For 11 crystals of three elements we calculated the band gaps with PBEsol+D3 in GPAW 26.7.0, and the results are gathered in the table below. The geometries were taken from an earlier relaxation with PBEsol. While the other values are calculated, the mean atomic mass is read off from the composition given by the formula.

\begin{tabular}{lrrr}
\hline
crystal & structure & band gap (eV) & mean atomic mass (u) \\
\hline
Al3InN4 & Pm-3m & 1.92 & 31 \\
Al2AsP & R3m & 1.25 & 40 \\
AlB3As4 & P-43m & 0.79 & 45 \\
AlIn3N4 & Pm-3m & 0.55 & 53 \\
Al3SbAs2 & I-4m2 & 1.10 & 59 \\
GaIn5N6 & P31m & 0.00 & 61 \\
GaInP2 & I-42d & 1.14 & 62 \\
BaMg2Sb2 & P-3m1 & 0.79 & 86 \\
Cu3Ag3Sn2 & Pmm2 & 0.00 & 94 \\
In2SbAs & P-4m2 & 0.00 & 107 \\
CuAuSb2 & P-3m1 & 0.00 & 126 \\
\hline
\end{tabular}

Taken as a group, the 5 crystals that contain aluminium have a mean band gap of 1.12 eV, the others one of 0.32 eV. On the whole, the mean atomic mass runs against the band gap: where the band gap is larger, the mean atomic mass tends to be lower. The tendency does not hold for GaInP2 and AlIn3N4. Although the band gap of GaInP2 is larger (1.14 eV against 0.55 eV), its mean atomic mass is higher than that of AlIn3N4 (62 u against 53 u). BaMg2Sb2 and GaIn5N6 also go against the tendency. The band gap of BaMg2Sb2 is larger at 0.79 eV, compared with 0.00 eV for GaIn5N6, but its mean atomic mass is higher, 86 u against 61 u.

As is common for PBEsol+D3, the calculated band gaps are usually below the measured ones.